We calculated the linear thermal expansion coefficient at 300 K, entropy at 298 K and shear modulus of 12 crystals of two elements with PET-OMAD-S, using UPET 0.3.1. The results are shown in the table below. The mean atomic mass in the table comes from the formula of each crystal, not from the calculations.

```
crystal     structure  linear thermal expansion at 300 K (×10⁻⁶/K)  entropy at 298 K (J/(K·mol of atoms))  shear modulus (GPa)  mean atomic mass (u)
Al4C3            R-3m                                         5.69                                  13.10                105.6                  20.6
Al2Ru          I4/mmm                                         8.95                                  22.62                108.9                  51.7
RuSe2            Pnnm                                         8.43                                  28.50                 77.4                  86.3
Pd2Si    antifluorite                                        10.04                                  30.57                 34.8                  80.3
Ir2P     antifluorite                                         6.04                                  30.66                 90.7                 138.5
CuRh           P4/mmm                                        15.22                                  32.71                 71.7                  83.2
Cu2Pt            Immm                                        15.21                                  35.80                 48.8                 107.4
Rb2S     antifluorite                                        31.21                                  47.80                  7.3                  67.7
Au2Sn          I4/mmm                                        22.37                                  52.72                 16.2                 170.9
LuAu        CsCl type                                        14.98                                  54.60                 34.3                 186.0
CsBr        CsCl type                                        52.04                                  57.58                  9.1                 106.4
LaBi3      Cu3Au type                                        24.63                                  58.72                  9.9                 191.5
```

As a rule, crystals with a larger linear thermal expansion coefficient at 300 K have a lower shear modulus, though the rule does not hold in every case. Al2Ru does not follow this pattern. Its linear thermal expansion coefficient at 300 K of 8.95 ×10⁻⁶/K is larger than the 6.04 ×10⁻⁶/K of Ir2P, yet its shear modulus, 108.9 GPa, is higher than that of Ir2P (90.7 GPa).